For 18 crystals of three elements, the formation energy and mean nearest-neighbour distance were calculated with PBE, using GPAW. The results are given in the following table.

| crystal | formation energy (eV/atom) | mean nearest-neighbour distance (Å) |
|---|---|---|
| HfTi3O8 (Cmmm) | -3.089 | 1.978 |
| YGaO3 (R-3c) | -2.632 | 2.046 |
| TiCrO4 (Cmmm) | -2.403 | 1.929 |
| Ba4Se3O (Pm-3m) | -1.977 | 3.247 |
| YSc5N6 (C2/m) | -1.848 | 2.243 |
| CsTlBr3 (cubic perovskite) | -1.214 | 3.177 |
| Al3Cu3Pt2 (P-6m2) | -0.449 | 2.505 |
| ZrHfH2 (Pmm2) | -0.414 | 2.023 |
| CaSiGe (R3m) | -0.414 | 2.699 |
| CoPdAs (Pnma) | -0.291 | 2.392 |
| Ta3VSi4 (Pmm2) | -0.284 | 2.604 |
| Zr3Ta3Sb4 (Amm2) | -0.170 | 2.875 |
| Ag3SbSe3 (R3c) | -0.135 | 2.570 |
| BeGeAs2 (R3m) | -0.128 | 2.326 |
| AgSbSe2 (P3m1) | -0.115 | 2.633 |
| HfSiC2 (P-4m2) | 0.016 | 2.009 |
| NiAg2Pt (P3m1) | 0.084 | 2.682 |
| Ge5SnN8 (I-4) | 0.140 | 1.880 |

Among these crystals the mean nearest-neighbour distance is largest for Ba4Se3O (3.247 Å) and smallest for Ge5SnN8 (1.880 Å). The formation energy does not follow the mean nearest-neighbour distance in any evident way here. The mean nearest-neighbour distance of HfTi3O8 is 1.978 Å and that of HfSiC2 is 2.009 Å, almost equal. Their formation energy, however, differs clearly: -3.089 eV/atom against 0.016 eV/atom.